The mean nearest-neighbour distance and density of states near the Fermi level of 9 crystals that contain copper are tabulated below. I obtained them from calculations with r2SCAN, carried out in the unnamed plane-wave code.

| crystal | structure | mean nearest-neighbour distance (Å) | DOS within 0.2 eV of the Fermi level (states/eV per atom) |
|---|---|---|---|
| CuPd3Sn4 | P-3m1 | 2.70 | 0.37 |
| TmInCu2 | Heusler | 2.84 | 2.23 |
| AlCu3 | P-6m2 | 2.53 | 0.20 |
| Al3Cu | Cmmm | 2.72 | 0.34 |
| ZrCu | Cm | 2.63 | 0.88 |
| Cu2PdH2 | I4/mmm | 1.76 | 0.22 |
| Ga3Cu3Sn2 | P4mm | 2.70 | 0.37 |
| YCu2 | Imma | 2.63 | 0.62 |
| AlCu | P3m1 | 2.54 | 0.28 |

Of all entries, TmInCu2 shows the largest mean nearest-neighbour distance (2.84 Å), while Cu2PdH2 shows the smallest mean nearest-neighbour distance (1.76 Å). Sorting the table by density of states near the Fermi level puts most crystals in a similar order by mean nearest-neighbour distance, so a higher density of states near the Fermi level usually means a larger mean nearest-neighbour distance. Not every crystal fits. Compared with Al3Cu, ZrCu has a higher density of states near the Fermi level (0.88 states/eV per atom versus 0.34 states/eV per atom) but a smaller mean nearest-neighbour distance (2.63 Å versus 2.72 Å).